Volume per atom and Young's modulus for a set of crystals of space group I-42m

Consider 6 crystals of space group I-42m. For each of them, volume per atom and Young's modulus were calculated with LDA, using GPAW 26.7.0, and the results are collected in the table.

```
crystal      volume per atom (Å³)  Young's modulus (GPa)
InB3P4                      14.01                    238
In4AsP3                     25.26                     85
In4SbP3                     26.57                     80
Na4MgZn3As4                 19.65                     63
Na4Mg3ZnAs4                 21.03                     59
Li2ZnSnS4                   20.03                     52
```

At the top of the range stands In4SbP3, with a volume per atom of 26.57 Å³. At the bottom stands InB3P4, with 14.01 Å³. Within this table, volume per atom and Young's modulus show no clear relation.